Computed minimum direct gap, ionisation energy and electron affinity for films with (001) faces

The following table contains calculated minimum direct gap, ionisation energy and electron affinity for 16 films with (001) faces. The calculations were done with HSE06 in VASP. All calculations used structures that had previously been relaxed with PBEsol.

| crystal | crystal structure | film | minimum direct gap (eV) | ionisation energy (eV) | electron affinity (eV) |
|---|---|---|---|---|---|
| SnSe(001) | rock salt | 8.9 Å | 0.531 | 4.2 | 3.6 |
| NaAsHF5(001) | – | 8 Å, H at the surface | 7.668 | 9.5 | 2.0 |
| HfO2(001) | rutile | 4.8 Å | 3.900 | 5.7 | 1.9 |
| Mg2PbSe3(001) | – | 9 Å, Mg at the surface | 1.327 | 5.5 | 4.6 |
| ZrHfO4(001) | – | 7 Å, O at the surface | 5.270 | 6.9 | 1.7 |
| CdSb(001) | Pbca | 8.5 Å | 1.403 | 4.9 | 3.7 |
| NaTaO3(001) | Pnma | 8.2 Å | 3.818 | 7.3 | 3.5 |
| CaBr2(001) | Pnnm | 4.3 Å | 6.033 | 8.3 | 2.2 |
| Si(001) | diamond | 5.4 Å, H-capped | 2.781 | 5.9 | 3.1 |
| SnS2(001) | Fd-3m | 5.2 Å | 2.339 | 6.6 | 4.3 |
| InS(001) | Pnnm | 7.9 Å | 2.183 | 5.9 | 3.9 |
| CdS(001) | rock salt | 5.4 Å | 2.973 | 5.8 | 3.9 |
| CsI(001) | rock salt | 11.4 Å | 4.905 | 6.2 | 1.2 |
| LiAlO2(001) | P4_12_12 | 14.1 Å | 5.538 | 7.5 | 2.0 |
| PbF2(001) | – | 8 Å, Pb at the surface | 5.773 | 7.4 | 1.7 |
| SiGeO4(001) | P-42_1m | 5.6 Å | 5.045 | 9.4 | 4.7 |

Crystals with a larger minimum direct gap tend to have a higher ionisation energy as well, although the trend is not without exceptions. This does not hold for HfO2(001) and SnS2(001). Although the minimum direct gap of HfO2(001) is larger (3.900 eV compared with 2.339 eV), its ionisation energy of 5.7 eV is lower than the 6.6 eV of SnS2(001). The smallest minimum direct gap in this set is that of SnSe(001) (0.531 eV), and the largest is that of NaAsHF5(001) (7.668 eV).